Overview of molybdenum-doped crystals with calculated distance to the site's neighbours and change in volume per atom

Below are 12 molybdenum-doped crystals, each with its distance to the site's neighbours and change in volume per atom as calculated with MACE-MPA-0+D3(BJ) in MACE 0.3.16.

| crystal | crystal structure | defect | mean distance to neighbours (Å) | change in volume (%) |
|---|---|---|---|---|
| BiSbTe2 | P3m1 | Mo-doped, cell of 36 atoms | 2.7402 | −2.509 |
| NaNbO3 | R3c | Mo-doped, cell of 30 atoms | 1.8709 | −0.700 |
| Ta3S5 | P1 | Mo-doped, cell of 32 atoms | 2.4234 | −0.651 |
| Nb4As3P | C2 | Mo-doped, cell of 32 atoms | 2.5418 | −0.486 |
| VAsO5 | Pmn2_1 | Mo-doped, cell of 28 atoms | 1.9189 | −0.450 |
| TaNbN2 | Cm | Mo-doped, cell of 32 atoms | 2.2153 | −0.439 |
| LiNbO2 | P6_3/mmc | Mo-doped, cell of 32 atoms | 2.1534 | −0.435 |
| In2O3 | R-3c | Mo-doped, cell of 40 atoms | 2.1657 | −0.341 |
| W4Se7S | P3m1 | Mo-doped, cell of 36 atoms | 2.4819 | −0.135 |
| SnO2 | P4_2/mnm | Mo-doped, cell of 24 atoms | 2.0695 | −0.020 |
| W4Se3S5 | P3m1 | Mo-doped, cell of 36 atoms | 2.4660 | −0.003 |
| ZnS | P6_3mc | Mo-doped, cell of 36 atoms | 2.3709 | 0.439 |

Mo-doped BiSbTe2 marks the lower end of the change in volume per atom values with −2.509 %, and Mo-doped ZnS the upper end with 0.439 %. We find no clear link between the distance to the site's neighbours and the change in volume per atom in this set.